Listed here are 12 crystals that contain tin with their volume per atom and density. These are calculated values, obtained with PBEsol in the unnamed plane-wave code, not measurements. The mean atomic mass listed here follows from the formula alone and is not an output of the calculations.

| crystal | volume per atom (Å³) | mean atomic mass (u) | density (g/cm³) |
|---|---|---|---|
| Mn3SnC (Pm-3m) | 11.3 | 59.1 | 8.7 |
| Mn3SnH (Pm-3m) | 11.0 | 56.9 | 8.6 |
| CoSn3 (Fm-3m) | 20.9 | 103.8 | 8.3 |
| ZnSnN2 (P4/mmm) | 11.1 | 53.0 | 7.9 |
| SnTe3 (Fm-3m) | 27.5 | 125.4 | 7.6 |
| CuSn3 (P6_3/mmc) | 23.7 | 104.9 | 7.4 |
| SnO2 (P4_2/nmc) | 11.4 | 50.2 | 7.3 |
| BaAg2SnSe4 (I-42m) | 27.1 | 98.5 | 6.0 |
| Ge2Sn (antifluorite) | 24.8 | 88.0 | 5.9 |
| SnSeS (P3m1) | 24.6 | 76.6 | 5.2 |
| AlSn (WC type) | 24.4 | 72.8 | 5.0 |
| CaSnSe3 (cubic perovskite) | 28.3 | 79.1 | 4.6 |

Broadly, the volume per atom moves against the density: a higher density mostly goes with a smaller volume per atom. Compare SnTe3 with AlSn: the density of SnTe3 is higher (7.6 g/cm³ against 5.0 g/cm³), while its volume per atom is larger (27.5 Å³ against 24.4 Å³). This runs against the tendency. Although the atoms of SnTe3 take up more room than those of AlSn, SnTe3 has the higher density. This is because its mean atomic mass is larger, 125.4 u compared with 72.8 u, which more than makes up for the larger volume per atom. A similar density does not guarantee a similar volume per atom. For CuSn3 and SnO2 the density is 7.4 g/cm³ and 7.3 g/cm³, while the volume per atom is 23.7 Å³ and 11.4 Å³. The 3 crystals that contain selenium have a mean volume per atom of 26.7 Å³. For the others the mean is 18.5 Å³.